Crystals of three elements: elastic constant C44 and longitudinal speed of sound

The elastic constant C44 and longitudinal speed of sound shown below were computed for 7 crystals of three elements using revPBE+D3(BJ) in CP2K 2026.2. The column for mean atomic mass is derived from the chemical formula rather than from the calculations.

```
crystal                     mean atomic mass (u)  C44 (GPa)  longitudinal speed of sound (km/s)
CsPbBr3 (cubic perovskite)                115.96        5.2                               2.691
Al2AsP (R3m)                               39.96       40.5                               6.780
Zn2SeS (P-4m2)                             60.45       40.8                               4.796
ZnSnP2 (I-42d)                             61.51       52.6                               5.281
AlBSb2 (P-4m2)                             70.33       54.4                               5.152
ZnGeP2 (I-42d)                             49.99       69.1                               6.078
AlInO3 (R32)                               37.96       79.7                               7.244
```

Among these crystals, AlInO3 has the highest longitudinal speed of sound, at 7.244 km/s, while CsPbBr3 has the lowest, at 2.691 km/s. A higher longitudinal speed of sound generally goes along with a lower mean atomic mass in this set. An example of an exception is provided by ZnSnP2 and Zn2SeS. The longitudinal speed of sound is higher for ZnSnP2 (5.281 km/s) than for Zn2SeS (4.796 km/s), but the mean atomic mass is higher for ZnSnP2, at 61.51 u against 60.45 u.